Scope: 14 films that contain nitrogen. Quantities: surface energy, mean nearest-neighbour distance and electron affinity. All were calculated with LDA in GPAW.

\begin{tabular}{lrrrrr}
\hline
crystal & crystal structure & film & surface energy (J/m²) & mean nearest-neighbour distance (Å) & electron affinity (eV) \\
\hline
Sc2InN3(110) & I4/mmm & 4.5 Å & 1.25 & 2.133 & 3.2 \\
SrHfN2(11-20) & R-3m & 9.9 Å & 1.75 & 2.184 & 2.2 \\
CuPN2(110) & I-42d & 9.3 Å & 1.96 & 1.706 & 4.3 \\
SiGeN2O(010) & Cc & 8.4 Å & 2.08 & 1.682 & 4.5 \\
ZnGeN2(100) & Pna2\_1 & 5.4 Å & 1.82 & 1.795 & 4.4 \\
Ge2SiN4(010) & P2\_1/m & 6.0 Å & 2.51 & 1.723 & 5.1 \\
Si2GeN4(010) & P2\_1/m & 5.9 Å & 2.76 & 1.686 & 4.7 \\
Al2PN(11-20) & P3m1 & 5.2 Å & 0.89 & 1.954 & 4.2 \\
NaCNO(11-20) & R3m & 3.5 Å & 0.27 & 1.443 & 1.9 \\
YN(001) & rock salt & 14.5 Å & 1.24 & 2.338 & 3.5 \\
Ge3N4(0001) & P6\_3/m & 7.7 Å & 2.42 & 1.796 & 5.3 \\
AlInSbN(11-20) & R3m & 3.8 Å & 0.38 & 2.055 & 3.9 \\
InAlN2(110) & I-42d & 9.9 Å & 2.11 & 1.906 & 4.5 \\
AlN(10-10) & wurtzite & 5.4 Å & 2.33 & 1.785 & 3.3 \\
\hline
\end{tabular}

In most cases, a higher surface energy goes with a larger electron affinity. Compare SrHfN2(11-20) and AlInSbN(11-20). Surface energy: 1.75 J/m² and 0.38 J/m². Electron affinity: 2.2 eV and 3.9 eV. So SrHfN2(11-20) has the higher surface energy but the smaller electron affinity. Compare also AlN(10-10) with ZnGeN2(100). The surface energy is higher for AlN(10-10) (2.33 J/m²) than for ZnGeN2(100) (1.82 J/m²). The electron affinity does not follow. It is smaller for AlN(10-10) (3.3 eV) than for ZnGeN2(100) (4.4 eV). The electron affinity ranges from 1.9 eV for NaCNO(11-20) to 5.3 eV for Ge3N4(0001).